Below are the shear modulus, longitudinal speed of sound and bulk modulus for 6 crystals that contain phosphorus, calculated with BLYP as implemented in VASP.

```
crystal,shear modulus (GPa),longitudinal speed of sound (km/s),bulk modulus (GPa)
LiZnP (half-Heusler),44,5.778,54.7
Li2Zn2AsP (P-4m2),40,5.133,50.2
BP (wurtzite),160,11.243,148.4
AlP (wurtzite),49,7.922,75.1
GaP (wurtzite),49,5.840,64.6
InP (wurtzite),29,4.498,48.2
```

The longitudinal speed of sound spans from 4.498 km/s for InP up to 11.243 km/s for BP. In this set, the order by longitudinal speed of sound matches the order by bulk modulus entry for entry. The series BP 11.243 km/s, AlP 7.922 km/s, GaP 5.840 km/s, InP 4.498 km/s changes only one element, moving down a group, and the longitudinal speed of sound decreases each time.